Values of density of states near the Fermi level and work function for a set of single layers

Here we have 10 single layers. For each one the table gives the density of states near the Fermi level and work function. These are calculated values, from PBE runs in GPAW. The crystal structures were relaxed beforehand, with LDA.

| crystal | DOS within 0.2 eV of the Fermi level (states/eV per atom) | work function (eV) |
|---|---|---|
| HfSnSe10 | 0.15 | 5.23 |
| TiSnSe2S2 | 0.15 | 5.77 |
| VPtSn2S8 | 0.26 | 5.92 |
| ZrSnTe4 | 0.32 | 5.15 |
| ReMoTe4 | 0.36 | 4.35 |
| VSnSe4 | 0.37 | 5.32 |
| TaSnSe4 | 0.41 | 5.19 |
| ReMoSe4 | 0.42 | 4.24 |
| ReMoS4 | 0.48 | 4.48 |
| CuO | 0.58 | 4.56 |

Start with the extremes. VPtSn2S8 has the largest work function in the table, at 5.92 eV. ReMoSe4 has the smallest, at 4.24 eV. Now compare density of states near the Fermi level and work function. Crystals with a higher density of states near the Fermi level mostly have a smaller work function. This is a tendency, not a strict rule. Here is a case that breaks the rule. VSnSe4 has a density of states near the Fermi level of 0.37 states/eV per atom, ZrSnTe4 one of 0.32 states/eV per atom. So the density of states near the Fermi level is higher for VSnSe4. Its work function is 5.32 eV, though, and that is larger than 5.15 eV for ZrSnTe4. Compare two groups. Group one: the 6 crystals that contain tin, with a mean work function of 5.43 eV. Group two: the rest, with 4.41 eV.